Below are change in volume per atom and distance to the site's neighbours for 11 lanthanum-doped crystals. They come from calculations with PET-OMat-S, carried out in UPET.

```
crystal	crystal structure	defect	change in volume (%)	mean distance to neighbours (Å)
SrSi2	P4_132	La-doped, cell of 48 atoms	-0.36	3.26
Sr5Mg	R32	La-doped, cell of 24 atoms	-1.16	3.94
Zr2HfTiO8	I-4	La-doped, cell of 48 atoms	2.67	2.36
Gd2O3	P-3m1	La-doped, cell of 30 atoms	1.20	2.50
LuY3O6	R3	La-doped, cell of 30 atoms	1.43	2.44
MgZnO2	P3m1	La-doped, −1% biaxial strain in the (0001) plane, cell of 36 atoms	2.90	2.27
HfO2	P2_1/c	La-doped, cell of 24 atoms	5.41	2.39
TiNiSn	half-Heusler	La-doped, cell of 24 atoms	4.79	2.73
MgZnCd2O4	P3m1	La-doped, cell of 32 atoms	4.20	2.28
CeCo2Si2	I4/mmm	La-doped, cell of 25 atoms	1.20	3.13
Pa3Sb4	I-43d	La-doped, cell of 28 atoms	1.12	3.25
```

The largest change in volume per atom in the table belongs to La-doped HfO2 (5.41 %), the smallest to La-doped Sr5Mg (−1.16 %). There is a tendency for the change in volume per atom to go down as the distance to the site's neighbours goes up, with some exceptions. The tendency does not hold for La-doped HfO2 and La-doped MgZnO2. Although La-doped HfO2 has the larger distance to the site's neighbours, 2.39 Å compared with 2.27 Å, its change in volume per atom of 5.41 % is larger than the 2.90 % of La-doped MgZnO2. Among the 6 crystals that contain oxygen, the mean change in volume per atom is 2.97 %, compared with 1.12 % for the remaining ones.